## Crystals that contain zirconium: mean nearest-neighbour distance and band gap

For 10 crystals that contain zirconium, we calculated the mean nearest-neighbour distance and band gap with PBEsol in ABINIT, and the results are listed in the table.

```
crystal             mean nearest-neighbour distance (Å)  band gap (eV)
ZrNF (P4_2/mmc)                                  2.2358           0.00
ZrWTe8 (P422)                                    2.8455           0.00
ZrTiO4 (Pmc2_1)                                  1.8922           2.81
ZrHfC2 (P4/mmm)                                  2.3200           0.00
Zr2N (CdI2 type)                                 2.2589           0.00
Zr3Al (Cu3Au type)                               3.0618           0.00
Zr3TiS8 (R-3m)                                   2.4800           0.00
ZrMoSi3Ge (Amm2)                                 2.6899           0.00
Zr3HfO8 (P-4m2)                                  2.0672           4.11
Zr5C2N3 (P-6m2)                                  2.3144           0.00
```

Here band gap and mean nearest-neighbour distance tend to go in opposite directions: where the band gap is larger, the mean nearest-neighbour distance is mostly smaller. The tendency does not hold everywhere. Take Zr3HfO8 and ZrTiO4: Zr3HfO8 has the larger band gap, 4.11 eV against 2.81 eV, but its mean nearest-neighbour distance of 2.0672 Å is larger than the 1.8922 Å of ZrTiO4. The mean nearest-neighbour distance runs from 1.8922 Å for ZrTiO4 up to 3.0618 Å for Zr3Al.